This page collects calculated minimum optical phonon frequency, refractive index, maximum zone-centre phonon frequency without LO shift and effective electron mass for 10 crystals that contain oxygen. The calculations used PBEsol as implemented in VASP.

| crystal | structure | min. optical phonon at Γ (cm⁻¹) | long-wavelength refractive index | max. phonon at Γ, no LO shift (cm⁻¹) | electron mass (mₑ) |
|---|---|---|---|---|---|
| WSO6 | P4mm | -164.11 | 2.316 | 1226.7 | 1.928 |
| BeSO4 | I-4 | 170.20 | 1.554 | 1093.3 | 0.613 |
| MgAs2O6 | C2/m | 96.93 | 1.879 | 937.5 | 0.420 |
| K2TaNbO6 | Amm2 | -124.25 | 2.394 | 870.1 | 0.447 |
| KBaHfNbO6 | F-43m | 116.50 | 2.281 | 846.8 | 0.486 |
| BaCaZrTiO6 | F-43m | -163.83 | 2.352 | 823.4 | 0.574 |
| YNbO4 | Cmmm | -179.73 | 2.309 | 784.4 | 0.823 |
| ZnGa4CdO8 | F-43m | 125.82 | 2.095 | 737.3 | 0.215 |
| RbScO2 | R-3m | 92.60 | 2.027 | 512.3 | 0.605 |
| Na3ClO | Pm-3m | 75.60 | 1.712 | 409.0 | 0.347 |

Crystals with a higher refractive index mostly have a lower minimum optical phonon frequency. K2TaNbO6 goes against this tendency. Its refractive index is higher than that of YNbO4 (2.394 against 2.309), yet its minimum optical phonon frequency is higher (-124.25 cm⁻¹ against -179.73 cm⁻¹).

In this table, a negative phonon frequency marks an imaginary mode, so the structure as given is not stable. Calculations of this kind do not show whether all of these crystals can be made. Some exist only on paper.